For 10 crystals of space group Cm, the volume per atom, formation energy and density were calculated with PBEsol, using VASP 6.6.1. The table collects the results. The mean atomic mass in the table follows from the formula alone and needs no calculation.

| crystal | volume per atom (Å³) | formation energy (eV/atom) | density (g/cm³) | mean atomic mass (u) |
|---|---|---|---|---|
| FePd3B4 | 10.0 | -0.12 | 8.689 | 52.3 |
| Pb7Te3Se3S | 30.2 | -0.45 | 8.260 | 150.2 |
| TaW3CN3 | 12.2 | -0.18 | 13.400 | 98.3 |
| ZrTi7N4 | 12.5 | -1.45 | 5.329 | 40.2 |
| Al5Ga3Sb4As4 | 26.4 | -0.07 | 4.444 | 70.7 |
| TiCrCO | 9.3 | -1.33 | 5.689 | 32.0 |
| Al2GaCd3Bi3Te3 | 33.0 | -0.14 | 6.174 | 122.6 |
| Al3GaIn2Sb6 | 30.9 | -0.09 | 4.982 | 92.6 |
| SnPbBiSbCl2O4 | 18.4 | -1.35 | 7.158 | 79.2 |
| TiTa2VSi8 | 14.1 | -0.44 | 6.741 | 57.1 |

Of all entries, Al2GaCd3Bi3Te3 shows the largest volume per atom and TiCrCO the smallest volume per atom. There is a tendency for the volume per atom to be larger in crystals whose mean atomic mass is higher. TaW3CN3 and Al5Ga3Sb4As4 go against the tendency. With 98.3 u against 70.7 u, the mean atomic mass of TaW3CN3 is higher, while its volume per atom, 12.2 Å³, is smaller than that of Al5Ga3Sb4As4, 26.4 Å³. Averaged over the 3 crystals that contain gallium, the volume per atom is 30.1 Å³. For the remaining crystals it is 15.2 Å³.